### On the band gap and electron affinity of films that contain tellurium

Calculations with GPAW at the LDA level furnish the band gap and electron affinity of the 9 films that contain tellurium collected in the following table. Before these calculations, the structures were relaxed using PBE.

| crystal | crystal structure | film | band gap (eV) | electron affinity (eV) |
|---|---|---|---|---|
| InTe(101) | I4/mcm | 11.1 Å | 0.411 | 4.363 |
| Sr3Cd3Ge3Te8S4(100) | – | 13 Å, S at the surface | 0.724 | 4.850 |
| Ge3TeSeS(010) | Cm | 6.0 Å | 0.926 | 4.333 |
| Zn2Hg3Te4Se(010) | Cm | 6.7 Å | 0.958 | 4.373 |
| GeSnTeS(11-20) | R3m | 4.2 Å | 0.989 | 4.071 |
| CdTe(110) | zinc blende | 9.4 Å | 1.214 | 4.314 |
| ZnCd2Te3(11-20) | P3m1 | 6.9 Å | 1.462 | 4.047 |
| CdPbTeSe(11-20) | R3m | 6.5 Å | 1.554 | 3.553 |
| MgTe(11-20) | wurtzite | 11.5 Å | 2.437 | 3.608 |

A larger electron affinity tends to go with a smaller band gap in this table. Compare Sr3Cd3Ge3Te8S4(100) with InTe(101): the electron affinity is larger for Sr3Cd3Ge3Te8S4(100) (4.850 eV, against 4.363 eV), whereas the band gap is larger (0.724 eV, against 0.411 eV).